Calculations with PBEsol, run in VASP 6.6.1, gave the density of states near the Fermi level and mean nearest-neighbour distance of 14 crystals of space group Pmm2, which are listed in the table.

```
crystal       DOS within 0.2 eV of the Fermi level (states/eV per atom)  mean nearest-neighbour distance (Å)
Zn2Cd3Pt3                                                          0.40                               2.7805
Al3InSb4                                                           0.62                               2.7316
Hg3SbP                                                             0.35                               2.7178
Ti3NbSi2Ge2                                                        0.51                               2.6738
CuRuWMo                                                            0.75                               2.6625
BaCaIN                                                             0.12                               2.5758
Al4NiAg2Ir                                                         0.32                               2.5715
HfTi2MoSi4                                                         0.58                               2.5665
CoCuRu2                                                            1.20                               2.5527
AlGa2InSbAs3                                                       0.02                               2.5082
MnFeCo3Ni3                                                         1.23                               2.4398
TaVP2                                                              0.24                               2.4235
GaIn2AuP4                                                          0.37                               2.4047
GaIn3SbN3                                                          0.14                               2.1860
```

In this table, the mean nearest-neighbour distance and the density of states near the Fermi level showed no clear relation. MnFeCo3Ni3 gave the highest density of states near the Fermi level of all the crystals listed (1.23 states/eV per atom), and AlGa2InSbAs3 gave the lowest density of states near the Fermi level (0.02 states/eV per atom). Averaged over the 3 crystals that contain gallium, the density of states near the Fermi level was 0.18 states/eV per atom. For the other crystals, the mean was 0.57 states/eV per atom. A nearly equal mean nearest-neighbour distance did not mean a similar density of states near the Fermi level: HfTi2MoSi4 (2.5665 Å) and CoCuRu2 (2.5527 Å) gave a density of states near the Fermi level of 0.58 states/eV per atom and 1.20 states/eV per atom, respectively. These calculations did not show whether all of these crystals can be made, and some of them exist only on paper.